### Computed densities of states near the Fermi level of crystals that contain sulfur

PySCF calculations at the RPBE level provide the densities of states near the Fermi level listed here for 7 crystals that contain sulfur. Relaxation of the structures had been done with PBE+D3(BJ) in advance. No calculation is involved in the mean atomic mass, which is taken from the formula.

| crystal | structure | DOS within 0.2 eV of the Fermi level (states/eV per atom) | mean atomic mass (u) |
|---|---|---|---|
| TaMoTe2S2 | P3m1 | 0.6 | 99 |
| TaMoSe2S2 | P-6m2 | 0.4 | 83 |
| TaS2 | P6_3/mmc | 0.7 | 82 |
| HfNbS4 | P2/m | 0.4 | 67 |
| KGaSeS | P3m1 | 0.7 | 55 |
| VSeS | P3m1 | 0.8 | 54 |
| NbS2 | P6_3/mmc | 0.9 | 52 |

Density of states near the Fermi level and mean atomic mass tend to move in opposite directions here: a higher mean atomic mass mostly comes with a lower density of states near the Fermi level. TaMoTe2S2 and HfNbS4 go against this tendency. The mean atomic mass of TaMoTe2S2 is higher (99 u against 67 u), but its density of states near the Fermi level is higher (0.6 states/eV per atom against 0.4 states/eV per atom). Close in mean atomic mass (83 u and 82 u), TaMoSe2S2 and TaS2 are clearly apart in density of states near the Fermi level (0.4 states/eV per atom and 0.7 states/eV per atom).